Calculated mean nearest-neighbour distance and surface energy for 13 films with (10-10) faces that contain gold. Method: PET-OMat-S. Code: UPET.

| crystal | crystal structure | film | mean nearest-neighbour distance (Å) | surface energy (J/m²) |
|---|---|---|---|---|
| AuPt(10-10) | R-3m | 5.7 Å | 2.7263 | 1.26 |
| MgGaAu2(10-10) | P6_3/mmc | 3.8 Å | 2.7000 | 1.04 |
| MgAl2AgAu2(10-10) | P-3m1 | 3.9 Å | 2.6399 | 1.04 |
| Zn5Au(10-10) | P-62m | 8.2 Å | 2.6188 | 0.73 |
| NiAuSn2(10-10) | P-3m1 | 10.8 Å | 2.6124 | 0.71 |
| Au(10-10) | hcp | 20.2 Å | 2.8834 | 0.64 |
| CoCu2Au3Sn6(10-10) | P-3m1 | 3.6 Å | 2.6540 | 0.61 |
| CoAuAs2(10-10) | P-3m1 | 13.3 Å | 2.4349 | 0.57 |
| AuPdSn2(10-10) | P-3m1 | 10.8 Å | 2.7505 | 0.55 |
| AuSn(10-10) | NiAs type | 7.5 Å | 2.8124 | 0.54 |
| K5AuSb2(10-10) | R-3m | 6.9 Å | 3.1237 | 0.29 |
| CuAuSb2(10-10) | P-3m1 | 3.7 Å | 2.6725 | 0.28 |
| FeAuTe2(10-10) | P-3m1 | 3.6 Å | 2.6915 | 0.27 |

Mean nearest-neighbour distance runs from 2.4349 Å for CoAuAs2(10-10) up to 3.1237 Å for K5AuSb2(10-10). Checked mean nearest-neighbour distance against surface energy. No clear relation in this set. Mean nearest-neighbour distance is almost equal for MgGaAu2(10-10) and CuAuSb2(10-10), at 2.7000 Å and 2.6725 Å. But surface energy is 1.04 J/m² for MgGaAu2(10-10) and 0.28 J/m² for CuAuSb2(10-10).